Density of states near the Fermi level and maximum atomic spin moment across point defects in crystals that contain lithium

For 6 point defects in crystals that contain lithium, we calculated the density of states near the Fermi level and maximum atomic spin moment with PBE, using VASP 6.6.1, and collect the results here.

```
crystal    crystal structure                                      defect  DOS within 0.4 eV of the Fermi level (states/eV per atom)  max. spin moment of an atom (μB)
NaLiMn2S4               Pmm2                                      25% As                                                        0.3                               3.6
LiMn2Se4              spinel         Li-on-Mn antisite, cell of 28 atoms                                                        0.4                               3.4
LiGa4Ru               P4/mmm                  Mn-doped, cell of 24 atoms                                                        0.4                               2.3
LiCoO2                P4/mmm                                     12.5% F                                                        0.7                               2.1
Li2Fe2AsP               P4mm                   O-doped, cell of 24 atoms                                                        0.5                               1.0
LiCo2O4                 P2/m  Co vacancy (site 1 of 2), cell of 27 atoms                                                        0.5                               0.7
```

The largest maximum atomic spin moment in the table belongs to NaLiMn2S4 with 25% As (3.6 μB), the smallest to the Co vacancy in LiCo2O4 (0.7 μB). Crystals with a larger maximum atomic spin moment tend to have a lower density of states near the Fermi level. Compare LiCoO2 with 12.5% F and the Co vacancy in LiCo2O4: LiCoO2 with 12.5% F has the larger maximum atomic spin moment, 2.1 μB against 0.7 μB, yet its density of states near the Fermi level of 0.7 states/eV per atom is higher than the 0.5 states/eV per atom found for the Co vacancy in LiCo2O4.